### Calculated defect formation energy and maximum shift of a host atom for point defects in crystals that contain cadmium

The table below lists the defect formation energy and maximum shift of a host atom of 16 point defects in crystals that contain cadmium. All values were calculated with SevenNet-0+D3(BJ) in SevenNet.

```json
[
  {"crystal": "Al2CdSnO6", "crystal structure": "P-3m1", "defect": "Li interstitial, cell of 31 atoms", "defect formation energy (eV)": -2.42, "max. shift of a host atom (Å)": 2.2},
  {"crystal": "MgZn4CdO6", "crystal structure": "Cm", "defect": "F interstitial, cell of 25 atoms", "defect formation energy (eV)": -0.79, "max. shift of a host atom (Å)": 0.2},
  {"crystal": "Zn3CdHg3Te7", "crystal structure": "R3m", "defect": "Zn-on-Hg antisite (site 2 of 3), cell of 42 atoms", "defect formation energy (eV)": -0.61, "max. shift of a host atom (Å)": 0.2},
  {"crystal": "CdPtF6", "crystal structure": "R-3", "defect": "F interstitial, cell of 33 atoms", "defect formation energy (eV)": 0.08, "max. shift of a host atom (Å)": 1.1},
  {"crystal": "Cd3SeS2", "crystal structure": "P3m1", "defect": "Cd interstitial, cell of 37 atoms", "defect formation energy (eV)": 1.09, "max. shift of a host atom (Å)": 0.2},
  {"crystal": "ZnCdTe2", "crystal structure": "P-4m2", "defect": "Zn vacancy, cell of 31 atoms", "defect formation energy (eV)": 1.32, "max. shift of a host atom (Å)": 0.3},
  {"crystal": "CdSe", "crystal structure": "wurtzite", "defect": "Se vacancy, cell of 35 atoms", "defect formation energy (eV)": 1.50, "max. shift of a host atom (Å)": 0.7},
  {"crystal": "KCdSb", "crystal structure": "P4/nmm", "defect": "K vacancy, cell of 23 atoms", "defect formation energy (eV)": 1.59, "max. shift of a host atom (Å)": 0.1},
  {"crystal": "Cd2SnO4", "crystal structure": "Pbam", "defect": "O interstitial, cell of 29 atoms", "defect formation energy (eV)": 1.60, "max. shift of a host atom (Å)": 0.8},
  {"crystal": "Cd3Hg3TeSe5", "crystal structure": "P3m1", "defect": "Se vacancy (site 3 of 5), cell of 35 atoms", "defect formation energy (eV)": 1.78, "max. shift of a host atom (Å)": 1.7},
  {"crystal": "MgCd4Te2Se3", "crystal structure": "Cm", "defect": "Te vacancy (next to 4 Cd), cell of 29 atoms", "defect formation energy (eV)": 2.21, "max. shift of a host atom (Å)": 0.9},
  {"crystal": "Cd4TeSe3", "crystal structure": "P-43m", "defect": "Te vacancy, cell of 31 atoms", "defect formation energy (eV)": 2.29, "max. shift of a host atom (Å)": 0.8},
  {"crystal": "In2CdO4", "crystal structure": "spinel", "defect": "In interstitial, cell of 29 atoms", "defect formation energy (eV)": 2.71, "max. shift of a host atom (Å)": 1.6},
  {"crystal": "MgZn2CdS4", "crystal structure": "P3m1", "defect": "Cd vacancy, +1.5% biaxial strain in the (0001) plane, cell of 31 atoms", "defect formation energy (eV)": 3.13, "max. shift of a host atom (Å)": 0.3},
  {"crystal": "Zn5CdO6", "crystal structure": "P3m1", "defect": "O vacancy (site 1 of 6), cell of 35 atoms", "defect formation energy (eV)": 3.95, "max. shift of a host atom (Å)": 0.5},
  {"crystal": "CaCdSi2O6", "crystal structure": "C2/c", "defect": "Cd vacancy, cell of 39 atoms", "defect formation energy (eV)": 4.92, "max. shift of a host atom (Å)": 0.5}
]
```

No clear connection between the defect formation energy and the maximum shift of a host atom can be seen in these data. These energies describe neutral defects, where atoms are exchanged with the pure elements.